Here we compare 13 crystals of space group P3m1 that contain silver by their shear modulus and minimum optical phonon frequency. All values come from calculations with PET-OMAD-S in UPET.

| crystal | shear modulus (GPa) | min. optical phonon at Γ (cm⁻¹) |
|---|---|---|
| Ag9Au5 | 37 | 15 |
| Ag2ICl | 4 | 18 |
| Ag9Pd5 | 45 | 18 |
| AlAgS2 | 26 | 43 |
| Zn3CuAg | 31 | 52 |
| InCuAg2 | 26 | 54 |
| Cu2AgIr | 64 | 56 |
| GaAgTeSe | 13 | 59 |
| CuAgPdBi | 14 | 63 |
| Cu2AgRu | 52 | 63 |
| InCuAgPd | 31 | 64 |
| CuAgPdSb | 12 | 78 |
| AlCuAg | 51 | 107 |

The data give no clear link between the minimum optical phonon frequency and the shear modulus. With 52 GPa and 51 GPa, Cu2AgRu and AlCuAg almost match in shear modulus, yet they reach a minimum optical phonon frequency of 63 cm⁻¹ and 107 cm⁻¹. Of all entries, AlCuAg has the highest minimum optical phonon frequency, at 107 cm⁻¹, and Ag9Au5 the lowest minimum optical phonon frequency, at 15 cm⁻¹.